What follows is a table of 13 crystals of space group Cm that contain nickel with their shear modulus, formation energy and maximum zone-centre phonon frequency without LO shift, each value calculated with PET-OMat-S in UPET 0.3.1.

```
crystal      shear modulus (GPa)  formation energy (eV/atom)  max. phonon at Γ, no LO shift (cm⁻¹)
Fe2NiPdPt2                   109                       −0.17                                254.23
Co4Ni2Ru                      96                        0.08                                259.22
Al3NiRu3                      90                       −0.43                                379.71
Hf6CoNi3Si6                   85                       −0.86                                404.09
CoNiPt2                       81                       −0.08                                228.08
Al5Ni2Cu2Ir                   68                       −0.49                                382.37
Al5Ni2Cu3                     68                       −0.38                                379.15
Ni8Si5Ge3                     57                       −0.39                                383.55
Co3Ni3Pd4                     57                        0.05                                268.30
Ni2SiGe                       55                       −0.37                                373.94
AlNiCu                        52                       −0.28                                334.82
TaNbAl4Ni2                    49                       −0.25                                368.87
Ni3SiSn3                      43                       −0.21                                275.75
```

- Hf6CoNi3Si6 comes out with the highest maximum zone-centre phonon frequency without LO shift in the table (404.09 cm⁻¹), and CoNiPt2 with the lowest maximum zone-centre phonon frequency without LO shift (228.08 cm⁻¹).
- The formation energy tends to move opposite to the maximum zone-centre phonon frequency without LO shift, in the sense that crystals whose maximum zone-centre phonon frequency without LO shift is higher mostly have a lower formation energy.
- Not every pair fits, though. Co4Ni2Ru has a maximum zone-centre phonon frequency without LO shift of 259.22 cm⁻¹ and CoNiPt2 one of 228.08 cm⁻¹, so Co4Ni2Ru is the one with the higher maximum zone-centre phonon frequency without LO shift, and still its formation energy of 0.08 eV/atom is higher than the −0.08 eV/atom of CoNiPt2.
- The mean maximum zone-centre phonon frequency without LO shift is 368.98 cm⁻¹ for the 5 crystals that contain aluminium and 305.89 cm⁻¹ for all the others.